## Density, formation energy and volume per atom for crystals of space group Pmm2

Calculations with LDA in SIESTA gave the density, formation energy and volume per atom shown here. The table contains 10 crystals of space group Pmm2. Unlike the other columns, the mean atomic mass is fixed by the formula.

\begin{tabular}{lrrrr}
\hline
crystal & density (g/cm³) & formation energy (eV/atom) & mean atomic mass (u) & volume per atom (Å³) \\
\hline
HfTiN2Cl2 & 5.313 & -2.192 & 54.21 & 16.94 \\
AlIrSb2O6 & 8.072 & -1.595 & 55.87 & 11.49 \\
CdSn5O6 & 6.692 & -1.437 & 66.83 & 16.58 \\
Mg3ZnPt3Sn & 10.812 & -0.435 & 105.28 & 16.17 \\
Al3Ga3As5N & 4.628 & -0.361 & 56.56 & 20.29 \\
HfVSiGe & 8.901 & -0.347 & 82.54 & 15.40 \\
BeCd2HgTe4 & 6.537 & -0.193 & 118.10 & 30.00 \\
Ga2In2Sb3As & 5.724 & -0.123 & 101.16 & 29.35 \\
Ru5Re3 & 16.205 & -0.051 & 133.00 & 13.63 \\
Na2Mg2TeC & 2.807 & 0.074 & 39.03 & 23.09 \\
\hline
\end{tabular}

The density mostly falls as the volume per atom rises. Crystals with a larger volume per atom usually show a lower density. BeCd2HgTe4 and Al3Ga3As5N form an exception. The volume per atom of BeCd2HgTe4 is 30.00 Å³, against 20.29 Å³ for Al3Ga3As5N. The density of BeCd2HgTe4 is 6.537 g/cm³, which is higher than the 4.628 g/cm³ of Al3Ga3As5N. A larger volume per atom would lower the density of BeCd2HgTe4. Heavier atoms raise it again. The mean atomic mass is 118.10 u for BeCd2HgTe4 and 56.56 u for Al3Ga3As5N. The mass wins, and BeCd2HgTe4 is the denser of the two. Among these crystals, the volume per atom is largest for BeCd2HgTe4 (30.00 Å³). It is smallest for AlIrSb2O6 (11.49 Å³).

LDA usually gives volumes slightly smaller than measured. Densities are therefore slightly too high.